## Computed longitudinal speed of sound, bulk modulus and Poisson's ratio across crystals of two elements

Here we compare longitudinal speed of sound, bulk modulus and Poisson's ratio for 10 crystals of two elements. The values come from calculations with SevenNet-l3i5, run in SevenNet 0.13.0. Mean atomic mass needs no calculation. The formula alone gives it.

| crystal | structure | longitudinal speed of sound (km/s) | mean atomic mass (u) | bulk modulus (GPa) | Poisson's ratio |
|---|---|---|---|---|---|
| CdO | zinc blende | 4.51 | 64 | 100.08 | 0.4071 |
| FeCo7 | P-6m2 | 4.81 | 59 | 111.75 | 0.2345 |
| Co5Pd | P4/mmm | 5.15 | 67 | 158.55 | 0.3140 |
| CuIr | NiAs type | 4.64 | 128 | 237.48 | 0.3603 |
| CoCu3 | Pmmm | 5.47 | 62 | 191.14 | 0.3637 |
| Ni2Pd | Immm | 5.06 | 75 | 178.04 | 0.3569 |
| InAs | zinc blende | 3.82 | 95 | 49.15 | 0.3105 |
| Ni2Pd | P-6m2 | 5.28 | 75 | 194.66 | 0.3586 |
| NiRu5 | P-3m1 | 5.70 | 94 | 264.06 | 0.3646 |
| MnAg3 | Cu3Au type | 3.84 | 95 | 102.22 | 0.3920 |

Compare the two ends. NiRu5 shows the highest bulk modulus, 264.06 GPa. InAs shows the lowest bulk modulus, 49.15 GPa. Crystals with a higher longitudinal speed of sound mostly have a higher bulk modulus as well. The trend is not strict.

Take Co5Pd and CuIr. Co5Pd has the higher longitudinal speed of sound, 5.15 km/s against 4.64 km/s. But its bulk modulus is lower, 158.55 GPa against 237.48 GPa. Split the table in two. The 3 crystals that contain nickel average 212.25 GPa in bulk modulus, the others 135.77 GPa.